**Computed degree of spin polarisation near the Fermi level and net spin moment per atom for crystals of two elements**

Listed below are 8 crystals of two elements together with their degree of spin polarisation near the Fermi level and net spin moment per atom, as calculated with PBEsol using PySCF. All calculations start from structures relaxed beforehand with PBE. Unlike the other columns, the mean atomic mass is obtained from the formula rather than from the calculations.

| crystal | degree of spin polarisation (%) | net moment per atom (μB) | mean atomic mass (u) |
|---|---|---|---|
| PrHg2 (P6/mmm) | 88.6 | 0.9 | 180.70 |
| DyEr (WC type) | 68.7 | 4.3 | 164.88 |
| ErY (WC type) | 0.2 | 1.9 | 128.08 |
| ErZn (CsCl type) | 9.3 | 1.6 | 116.32 |
| NdS (rock salt) | 83.6 | 1.8 | 88.15 |
| PrZn5 (P6/mmm) | 78.8 | 0.4 | 77.97 |
| CrSi (P2_13) | 14.4 | 0.3 | 40.04 |
| TiS (zinc blende) | 47.5 | 0.4 | 39.96 |

The net spin moment per atom ranges from 0.3 μB for CrSi to 4.3 μB for DyEr. The net spin moment per atom and the mean atomic mass tend to rise together: where the net spin moment per atom is larger, the mean atomic mass is mostly higher too. The trend does not hold for ErY and PrHg2. Although the net spin moment per atom of ErY is larger, at 1.9 μB compared with 0.9 μB, its mean atomic mass is lower: 128.08 u against 180.70 u. The mean net spin moment per atom is 2.6 μB among the 3 crystals that contain erbium and 0.8 μB among the others.